# Crystals of space group Pc: transverse speed of sound and bulk modulus

Below you will find 18 crystals of space group Pc with their transverse speed of sound and bulk modulus, all of them computed with PET-OMat-S in UPET.

| crystal | transverse speed of sound (km/s) | bulk modulus (GPa) |
|---|---|---|
| Fe3CoB4 | 4.3 | 252.6 |
| HfWN2O2 | 3.2 | 226.8 |
| CoNiRhRu | 3.2 | 220.0 |
| ZrWO4 | 3.5 | 212.4 |
| HfNbO4 | 3.3 | 201.7 |
| TiNbO4 | 4.2 | 197.5 |
| CoNi2PdPt | 2.6 | 195.6 |
| ZrVO4 | 4.0 | 191.0 |
| HfWO4 | 2.9 | 178.9 |
| Zn2SiGeN4 | 4.4 | 176.0 |
| Zn2GeSnN4 | 3.5 | 141.9 |
| ZnCd2WN4 | 2.4 | 118.7 |
| HfVS4 | 2.6 | 88.7 |
| CeYZn2Cu2P4 | 2.7 | 84.3 |
| HfSnS4 | 2.5 | 79.5 |
| AlGaAg2Te4 | 1.7 | 41.2 |
| Li2AlGaSe4 | 2.2 | 36.3 |
| CsRbBr8 | 0.8 | 4.5 |

As a rule, a higher bulk modulus goes with a higher transverse speed of sound in this table, with some exceptions. This does not hold for HfWN2O2 and Zn2SiGeN4. Although HfWN2O2 has a higher bulk modulus, 226.8 GPa against 176.0 GPa, its transverse speed of sound of 3.2 km/s is lower than the 4.4 km/s of Zn2SiGeN4. The lowest bulk modulus belongs to CsRbBr8, at 4.5 GPa. The highest belongs to Fe3CoB4, at 252.6 GPa. The bulk modulus is almost the same for TiNbO4 and CoNi2PdPt, 197.5 GPa and 195.6 GPa, while the transverse speed of sound differs clearly, 4.2 km/s against 2.6 km/s.